Please find below the minimum optical phonon frequency, elastic constant C44, elastic constant C12 and shear modulus of 16 crystals of four elements, which I calculated with PBE in the unnamed plane-wave code.

```
crystal     structure  min. optical phonon at Γ (cm⁻¹)  C44 (GPa)  C12 (GPa)  shear modulus (GPa)
Sr2ZrMnO6      P4/mmm                          -317.70       89.1      112.6                 99.3
NaLaZr2O6      P4/mmm                           -94.00       56.2       63.1                 75.0
KBa3Ru2O9    P6_3/mmc                           -62.92       26.7       47.5                 28.3
Sr2SnBiP2        P4mm                            25.50       14.4       41.8                 21.8
MgSnPb4Te6      P-3m1                            25.52       31.7       23.5                 22.2
LuScPt2Bi2        R3m                            57.50       38.7       68.0                 40.5
Ca4BiAsO         I4mm                            71.40       30.0       27.2                 33.2
FeNi4Ir2Ge     P4/mmm                            76.31      127.4      117.2                 92.0
InFe2Co4Sb       R-3m                            78.37       46.6      116.3                 56.6
LaLuAl2O6       P-3m1                            83.74      114.7      119.0                 62.8
TiNbAlC        P6_3mc                            86.04      124.8       86.0                115.0
MgHfTlAg        F-43m                            87.19       40.1       64.8                 31.1
ZnCdSn2O6          R3                            97.04       18.3      121.9                 35.6
Zn2GeSnO6          R3                           105.58       74.0      143.0                 82.2
HfZnFe2O6          R3                           109.63       41.0      146.3                 52.2
Y2Sc3GaN6          R3                           121.32       97.5      152.2                 49.9
```

The minimum optical phonon frequency ranges from -317.70 cm⁻¹ for Sr2ZrMnO6 to 121.32 cm⁻¹ for Y2Sc3GaN6. There is a general tendency for the minimum optical phonon frequency to be higher where the elastic constant C12 is higher. For Sr2ZrMnO6 and Ca4BiAsO the tendency is reversed. The elastic constant C12 is 112.6 GPa for Sr2ZrMnO6 and 27.2 GPa for Ca4BiAsO, while the minimum optical phonon frequency is -317.70 cm⁻¹ and 71.40 cm⁻¹, so that the minimum optical phonon frequency of Sr2ZrMnO6 is lower despite its higher elastic constant C12. I should point out that a negative phonon frequency in the table stands for an imaginary one, and that its presence shows the structure is not stable in the form considered.